**Table of point defects in crystals that contain silicon with change in volume per atom and density of states near the Fermi level**

10 point defects in crystals that contain silicon, each with its change in volume per atom and density of states near the Fermi level. The numbers come from my PBEsol calculations in the unnamed code.

| crystal | crystal structure | defect | change in volume (%) | DOS within 0.4 eV of the Fermi level (states/eV per atom) |
|---|---|---|---|---|
| SiSn | Ama2 | As-doped, cell of 32 atoms | 0.434 | 0.4 |
| NiSi | P2_13 | Pt-doped, cell of 32 atoms | 1.939 | 0.4 |
| AlCo2Si2 | P-3m1 | Zn-doped, cell of 45 atoms | 0.022 | 0.4 |
| Pd4SiGe3 | P2_1/m | 6.25% Au | 0.936 | 0.3 |
| NiIr2RuSi8 | Cmmm | Zn-doped, cell of 24 atoms | 0.604 | 0.3 |
| PdPt3Si3Ge | Pm | As-doped, cell of 32 atoms | 0.970 | 0.3 |
| TaSiC2 | P3m1 | Ga-doped, cell of 32 atoms | 1.116 | 0.2 |
| MoSi7C8 | R3m | 12.5% N | -0.934 | 0.2 |
| Si3Ge4C3 | R3m | Al-doped, cell of 30 atoms | 0.099 | 0.2 |
| Si11Pb | P3m1 | Al-doped, cell of 48 atoms | 0.734 | 0.1 |

Of all entries, Pt-doped NiSi has the largest change in volume per atom (1.939 %) and MoSi7C8 with 12.5% N the smallest (-0.934 %). I find no clear relation between the density of states near the Fermi level and the change in volume per atom in this table. Mean change in volume per atom: 0.094 % for the 3 crystals that contain carbon, 0.806 % for the rest.